Calculations with LDA in SIESTA gave the maximum atomic spin moment and gap between filled and empty levels of the 11 point defects in crystals that contain manganese listed here. Before these calculations, all structures had been relaxed using PBE.

| crystal | crystal structure | defect | max. spin moment of an atom (μB) | gap between filled and empty levels (eV) |
|---|---|---|---|---|
| MnZnS2 | Cm | Mg-doped, cell of 32 atoms | 4.27 | 1.057 |
| MnBi2Te4 | – | Ge-doped, sheet, cell of 28 atoms | 4.27 | 0.790 |
| Mn2TeSe | Cm | Se vacancy, cell of 31 atoms | 4.38 | 0.587 |
| Ti2MnNiO6 | R3 | Mn-on-Ni antisite, cell of 40 atoms | 4.14 | 0.191 |
| MnSe | rock salt | Ni-doped, cell of 28 atoms | 4.20 | 0.177 |
| MnP4 | P-1 | 16.7% Fe | 0.60 | 0.127 |
| Sc2MnSe4 | I4_1/amd | Cr-doped, cell of 28 atoms | 4.30 | 0.000 |
| Mg3MnTe4 | P-4m2 | Mn vacancy, cell of 31 atoms | 4.41 | 0.000 |
| Mg4MnO5 | R-3m | O vacancy (site 3 of 3), cell of 39 atoms | 4.45 | 0.000 |
| MnS | R-3m | Fe-doped, cell of 28 atoms | 4.10 | 0.000 |
| CaMnBiAs | I4/mmm | Ni-doped, +3% biaxial strain in the (001) plane, cell of 40 atoms | 3.48 | 0.000 |

The gap between filled and empty levels and the maximum atomic spin moment showed no evident connection among these crystals. Of the crystals listed, the O vacancy in Mg4MnO5 had the largest maximum atomic spin moment, 4.45 μB, and MnP4 with 16.7% Fe had the smallest maximum atomic spin moment, 0.60 μB.